# Young's modulus and density for a set of crystals of space group Pm that contain nitrogen

The Young's modulus and density were calculated for 15 crystals of space group Pm that contain nitrogen. The method is MACE-MPA-0. The program is MACE 0.3.16.

| crystal | Young's modulus (GPa) | density (g/cm³) |
|---|---|---|
| Ta3Nb3CN5 | 259.69 | 10.8 |
| Ta2Nb4C3N3 | 309.64 | 9.9 |
| Zr4HfWN6 | 302.39 | 9.5 |
| TaNb2VC2N2 | 296.45 | 9.1 |
| Zr4HfTiN6 | 337.85 | 8.0 |
| Zr4HfAlN6 | 326.70 | 7.8 |
| ZrNb3C2N2 | 238.23 | 7.5 |
| Ti2Mo2CN | 226.80 | 7.1 |
| Sc4GaIn3N8 | 250.25 | 6.2 |
| AlGa3In4N8 | 162.45 | 6.1 |
| YSc4In3N8 | 266.79 | 6.1 |
| HfSiGeN4 | 82.61 | 6.0 |
| YScAlN3 | 219.77 | 4.7 |
| Al4Ga4As5N3 | 80.53 | 4.6 |
| Al2B2PN3 | 183.96 | 3.1 |

The largest value of the density is 10.8 g/cm³, for Ta3Nb3CN5. The smallest is 3.1 g/cm³, for Al2B2PN3. Crystals with a higher density mostly have a higher Young's modulus. The tendency does not hold for Ta3Nb3CN5 and Zr4HfAlN6. The density of Ta3Nb3CN5 is higher (10.8 g/cm³, against 7.8 g/cm³ for Zr4HfAlN6). Its Young's modulus is lower (259.69 GPa, against 326.70 GPa). The trend likewise fails for ZrNb3C2N2 and YSc4In3N8. With 7.5 g/cm³, ZrNb3C2N2 has a higher density than YSc4In3N8 at 6.1 g/cm³. But ZrNb3C2N2 has a lower Young's modulus: 238.23 GPa against 266.79 GPa. Split the table into the 3 crystals that contain tantalum and the rest. The mean density is 9.9 g/cm³ for the first group and 6.4 g/cm³ for the second. The density of YSc4In3N8 is 6.1 g/cm³, that of HfSiGeN4 is 6.0 g/cm³. These are almost equal. The Young's modulus, however, is 266.79 GPa for YSc4In3N8 and 82.61 GPa for HfSiGeN4.